Density and shear modulus of crystals of space group Pmn2_1 that contain antimony

For each of 9 crystals of space group Pmn2_1 that contain antimony, density and shear modulus are given. These were obtained with PET-MAD-S 1.6, run in UPET.

```
crystal     density (g/cm³)  shear modulus (GPa)
IrSbS                 9.822                   79
Al2SbAs               3.992                   33
GaBSbN                6.085                   77
OsSbP                10.401                  117
CuAgSb2S4             5.028                   18
GaPd2Sb               9.362                   37
Zr2AlSb               6.488                   61
Ga2InSbAsP            5.241                   33
Sr2LiInSb2            4.837                   16
```

The shear modulus ranges from 16 GPa for Sr2LiInSb2 to 117 GPa for OsSbP. A tendency is seen: as the density rises, the shear modulus mostly rises with it. The trend is not followed by GaPd2Sb and GaBSbN. The density of GaPd2Sb is higher (9.362 g/cm³, against 6.085 g/cm³ for GaBSbN), while the shear modulus of GaPd2Sb, at 37 GPa, is lower than the 77 GPa of GaBSbN.